The ionisation energy, electron affinity and band gap of films with (11-20) faces

Below you will find 10 films with (11-20) faces, each with its ionisation energy, electron affinity and band gap. These numbers were calculated, not measured: the method is PBEsol+D3(BJ), and the program is SIESTA 5.4.2. Keep in mind that the structures were first relaxed with PBEsol, and only then were the values calculated with another method.

```
crystal             crystal structure    film  ionisation energy (eV)  electron affinity (eV)  band gap (eV)
InGaZnO4(11-20)                   R3m   6.6 Å                     6.4                   4.689           1.69
Ga2AsP(11-20)                     R3m   7.8 Å                     5.1                   3.996           1.07
In5Sb3AsP(11-20)                  R3m   6.7 Å                     4.7                   4.413           0.31
ZnSiCS(11-20)                     R3m   9.9 Å                     4.9                   3.895           0.98
AlP(11-20)                   wurtzite  13.5 Å                     5.6                   3.894           1.66
K4ZnAs2(11-20)                   R-3m   5.7 Å                     1.6                   0.640           0.95
Zn4HgS5(11-20)                    R3m   5.8 Å                     6.0                   3.667           2.30
Al2GaIn2As5(11-20)                R3m   8.3 Å                     5.1                   3.940           1.13
In5As2P3(11-20)                   R3m   4.2 Å                     5.3                   3.530           1.72
MgZnCd3Te5(11-20)                 R3m   4.5 Å                     5.5                   2.975           2.49
```

As a general tendency, the band gap is larger where the ionisation energy is higher. The trend is not followed by InGaZnO4(11-20) and MgZnCd3Te5(11-20). The ionisation energy of InGaZnO4(11-20) is higher (6.4 eV, against 5.5 eV for MgZnCd3Te5(11-20)), while the band gap of InGaZnO4(11-20), at 1.69 eV, is smaller than the 2.49 eV of MgZnCd3Te5(11-20).

Likewise, AlP(11-20) has a higher ionisation energy than In5As2P3(11-20) (5.6 eV and 5.3 eV), and still its band gap (1.66 eV) is smaller than that of In5As2P3(11-20) (1.72 eV). The highest ionisation energy belongs to InGaZnO4(11-20) (6.4 eV), and the lowest to K4ZnAs2(11-20) (1.6 eV).